Values of change in volume per atom, distance to the site's neighbours and maximum gap near the Fermi level in a set of point defects in crystals that contain tin

For 13 point defects in crystals that contain tin, the change in volume per atom, distance to the site's neighbours and maximum gap near the Fermi level were calculated with PBEsol using the unnamed plane-wave code, and the results are collected below.

```
crystal     crystal structure                      defect  change in volume (%)  mean distance to neighbours (Å)  max. gap near the Fermi level (eV)
ThPtSn           half-Heusler  Hf-doped, cell of 24 atoms                -2.160                             2.75                                 0.6
CdCu2SnSe4              I-42m  Ge-doped, cell of 32 atoms                -1.449                             2.43                                 0.3
SnPb5Te4S2                 Pm  Na-doped, cell of 24 atoms                -1.345                             3.09                                 0.2
Ca2SnO4                  Pbam  Ge-doped, cell of 56 atoms                -1.184                             1.97                                 2.8
Si5Ge6Sn                   C2  Sb-doped, cell of 48 atoms                 0.025                             2.65                                 0.4
Sn3N4                    P31c   C-doped, cell of 28 atoms                 0.514                             2.10                                 0.3
Ba2ZrSnO6              P4/mmm   N-doped, cell of 40 atoms                 0.556                             2.11                                 2.4
SiGeSn2O8                Imm2  Sb-doped, cell of 48 atoms                 1.059                             2.01                                 1.4
SrSnO3                   Imma                     2.78% S                 2.091                             2.36                                 1.6
Cu2ZnSnSe4                I-4  Al-doped, cell of 32 atoms                 2.185                             2.43                                 0.3
Zn3Al2SnO8                 Cm  Pb-doped, cell of 28 atoms                 6.637                             2.19                                 0.7
GeSnO4                   P2/c  Cl-doped, cell of 24 atoms                 7.427                             2.37                                 0.7
SnSiO4                    I-4                     12.5% F                 8.520                             1.62                                 1.5
```

Across the table, a larger distance to the site's neighbours generally occurs with a smaller maximum gap near the Fermi level. Exceptions exist. One is Cl-doped GeSnO4, whose distance to the site's neighbours of 2.37 Å is larger than the 2.10 Å of C-doped Sn3N4, while its maximum gap near the Fermi level of 0.7 eV is larger than the 0.3 eV of C-doped Sn3N4. A further departure occurs for Hf-doped ThPtSn and Ge-doped CdCu2SnSe4: although Hf-doped ThPtSn has a larger distance to the site's neighbours (2.75 Å versus 2.43 Å), its maximum gap near the Fermi level (0.6 eV) is larger than that of Ge-doped CdCu2SnSe4 (0.3 eV).